Below you will find 7 crystals of space group R-3m. Their density, lattice parameter a and maximum zone-centre phonon frequency without LO shift were calculated with CHGNet 0.3.0+D3(BJ), and the chgnet package was the program used.

| crystal | density (g/cm³) | a (Å) | max. phonon at Γ, no LO shift (cm⁻¹) |
|---|---|---|---|
| LiAlO2 | 3.41 | 2.81 | 645 |
| AgBiS2 | 7.42 | 3.99 | 192 |
| Sr2NCl | 4.14 | 3.86 | 303 |
| Sb2Te3 | 6.58 | 4.23 | 124 |
| KYS2 | 3.16 | 4.01 | 242 |
| NiBr2 | 5.51 | 3.58 | 156 |
| CoAgO2 | 7.47 | 2.90 | 530 |

A quick scan shows that the maximum zone-centre phonon frequency without LO shift ranges from 124 cm⁻¹ for Sb2Te3 up to 645 cm⁻¹ for LiAlO2. As a general pattern, the lattice parameter a tends to be smaller where the maximum zone-centre phonon frequency without LO shift is higher. Some crystals may not follow it. Exceptions do occur, such as KYS2 compared with NiBr2. With 242 cm⁻¹ against 156 cm⁻¹, KYS2 has the higher maximum zone-centre phonon frequency without LO shift, but its lattice parameter a (4.01 Å) is larger than that of NiBr2 (3.58 Å).